# Table of density, mean nearest-neighbour distance and formation energy for crystals of three elements

This table lists the density, mean nearest-neighbour distance and formation energy of 15 crystals of three elements, calculated with PBEsol in VASP 6.6.1. No calculation is needed for the mean atomic mass, since the formula fixes it.

```
crystal  structure  density (g/cm³)  mean nearest-neighbour distance (Å)  formation energy (eV/atom)  mean atomic mass (u)
VPO5        P4/nmm             3.26                               1.5547                       -2.32                 23.13
ReWO6        Fm-3m             7.12                               1.8837                       -1.93                 58.26
CsLiSe      P4/nmm             4.32                               2.9546                       -1.21                 72.94
ScI3O9        P6_3             4.80                               1.8491                       -1.13                 43.82
Nb3AlC2   P6_3/mmc             6.92                               2.2891                       -0.64                 54.95
Ti2TaC3      P-6m2             7.09                               2.0907                       -0.60                 52.12
V2GaC     P6_3/mmc             6.57                               2.1697                       -0.60                 45.90
NbMoB4        Immm             7.25                               1.9812                       -0.57                 38.68
MgZnTe2       R-3m             5.88                               2.8741                       -0.45                 86.22
Be6Te5S         Cm             4.86                               2.2866                       -0.44                 60.34
ZrNiGe2     Pmc2_1             7.63                               2.4812                       -0.41                 73.79
GaB4P5          Cm             3.43                               1.9971                       -0.31                 26.78
Ga4AsP3       R-3m             5.44                               2.5342                       -0.06                 55.84
ZnPdPb8       P2/c            11.10                               2.8697                       -0.03                182.94
BeSe4S         I-4             4.68                               2.2683                        0.03                 59.49
```

The largest mean nearest-neighbour distance in the table belongs to CsLiSe, at 2.9546 Å, and the smallest mean nearest-neighbour distance belongs to VPO5, at 1.5547 Å. In most cases, the crystals with a higher mean atomic mass also show a larger mean nearest-neighbour distance. Compare ReWO6 with V2GaC. Although the mean atomic mass of ReWO6 is higher (58.26 u against 45.90 u), its mean nearest-neighbour distance is smaller, at 1.8837 Å against 2.1697 Å.